# Elastic constant C12 and shear modulus of crystals of space group R-3 that contain oxygen

In the table, 14 crystals of space group R-3 that contain oxygen are given with their elastic constant C12 and shear modulus, which were obtained from PET-OMat-S calculations in UPET 0.3.1.

| crystal | C12 (GPa) | shear modulus (GPa) |
|---|---|---|
| VInO3 | 6.55 | 10 |
| MgOsO3 | 156.97 | 62 |
| LaPb2BiO6 | 68.98 | 34 |
| NaNbO3 | 87.90 | 37 |
| CaPtB2O6 | 97.37 | 48 |
| FeNiC2O6 | 86.51 | 55 |
| Li2TaSbO6 | 48.59 | 101 |
| CaCrB2O6 | 93.82 | 51 |
| MgSnO3 | 112.62 | 73 |
| MgMnC2O6 | 70.09 | 52 |
| BaMoB2O6 | 95.43 | 29 |
| Sc2AlFeO6 | 149.59 | 85 |
| Li2IrMoO6 | 73.09 | 90 |
| MnCoC2O6 | 79.76 | 50 |

The highest shear modulus in the table is found for Li2TaSbO6 (101 GPa), the lowest for VInO3 (10 GPa). In this table, shear modulus and elastic constant C12 do not appear to be related in any clear way.